A table of outward shift of the neighbours and maximum shift of a host atom for point defects in crystals that contain niobium

We calculated the outward shift of the neighbours and maximum shift of a host atom for 8 point defects in crystals that contain niobium, using PBE+D3(BJ) in VASP 6.6.1, and collected the results in the table that follows.

```
crystal	crystal structure	defect	mean outward shift of neighbours (Å)	max. shift of a host atom (Å)
NbMoSe3S	P3m1	S vacancy, cell of 23 atoms	0.2	0.276
NbW3Se8	Pmm2	Nb-on-Se antisite (site 2 of 4), cell of 24 atoms	0.0	0.182
NbS2Cl2	C2/m	Cl vacancy, cell of 29 atoms	0.1	0.177
NbMoSe2S2	P3m1	S-on-Mo antisite, cell of 24 atoms	0.1	0.117
NbMoS4	Pmma	Nb vacancy, cell of 23 atoms	0.0	0.090
NbS2	P6_3/mmc	Nb vacancy, cell of 23 atoms	0.0	0.063
TaNbMo2S8	P-6m2	Ta-on-Mo antisite, cell of 36 atoms	0.0	0.037
NbWSe2S2	P3m1	S-on-Se antisite (next to 3 Nb), cell of 24 atoms	0.0	0.034
```

Looking across the table, a larger outward shift of the neighbours tends to come with a larger maximum shift of a host atom. Compare the S-on-Mo antisite in NbMoSe2S2 with the Nb-on-Se antisite in NbW3Se8. The outward shift of the neighbours is larger for the S-on-Mo antisite in NbMoSe2S2 (0.1 Å against 0.0 Å), but the maximum shift of a host atom of the S-on-Mo antisite in NbMoSe2S2 is smaller (0.117 Å against 0.182 Å). Of all the crystals here, the maximum shift of a host atom is largest for the S vacancy in NbMoSe3S (0.276 Å) and smallest for the S-on-Se antisite in NbWSe2S2 (0.034 Å).